This table contains 13 point defects in crystals that contain antimony together with their defect formation energy, maximum shift of a host atom and density of states near the Fermi level. None of the values were taken from elsewhere, since I calculated all of them with PBEsol in the unnamed code.

```
crystal      crystal structure                                                                   defect  defect formation energy (eV)  max. shift of a host atom (Å)  DOS within 0.4 eV of the Fermi level (states/eV per atom)
CaHfAg2Sb4                P4mm                                        Sb interstitial, cell of 33 atoms                           2.6                           1.65                                                      0.372
Ga6InSb5As2                R3m                                        As interstitial, cell of 43 atoms                           1.9                           1.52                                                      0.129
GeSb2Se4                  R-3m                                        Sb interstitial, cell of 29 atoms                           1.8                           0.99                                                      0.424
In4AgSbSe8                 R3m                     Se vacancy (next to 3 In and 1 Sb), cell of 27 atoms                           1.1                           0.72                                                      0.122
CuAuSb                    Pmm2                                        Sb interstitial, cell of 25 atoms                           2.6                           0.68                                                      0.351
Ga2InB2Sb5                 R3m                         Sb-on-B antisite (site 2 of 2), cell of 30 atoms                          -0.6                           0.55                                                      0.190
Ga5Sb4As                   R3m                               Ga vacancy (site 5 of 5), cell of 29 atoms                           2.1                           0.37                                                      0.231
Ta2AgSb3                 P-4m2                               Sb vacancy (8-fold site), cell of 23 atoms                           3.0                           0.36                                                      0.654
Pa3Sb4                   I-43d                                        Pa interstitial, cell of 29 atoms                           4.8                           0.34                                                      1.957
NiSb2                     Pnnm                                             Sb vacancy, cell of 23 atoms                           1.7                           0.22                                                      0.468
SrPtSb                   P-6m2  Sb vacancy, +0.75% biaxial strain in the (0001) plane, cell of 23 atoms                           3.0                           0.19                                                      0.533
Th2SbN2                 I4/mmm      Sb vacancy, −2% biaxial strain in the (001) plane, cell of 24 atoms                           1.3                           0.11                                                      0.223
ZnSnSbAs                   R3m                                      As-on-Sn antisite, cell of 28 atoms                           0.7                           0.10                                                      0.138
```

Of all the crystals in the table, the Pa interstitial in Pa3Sb4 has the highest defect formation energy (4.8 eV) and the Sb-on-B antisite in Ga2InB2Sb5 the lowest (-0.6 eV). When I compared the density of states near the Fermi level with the defect formation energy, a higher density of states near the Fermi level was most of the time linked to a higher defect formation energy. I noticed at least one case that does not fit. With 0.468 states/eV per atom, the density of states near the Fermi level of the Sb vacancy in NiSb2 is higher than the 0.351 states/eV per atom of the Sb interstitial in CuAuSb, but the defect formation energy of the Sb vacancy in NiSb2 is lower, at 1.7 eV against 2.6 eV. Averaged over the 3 crystals that contain indium, the defect formation energy is 0.8 eV. For the remaining crystals the average is 2.4 eV. For the defects, which are neutral, the energies are calculated with the pure elements as the source and sink of atoms.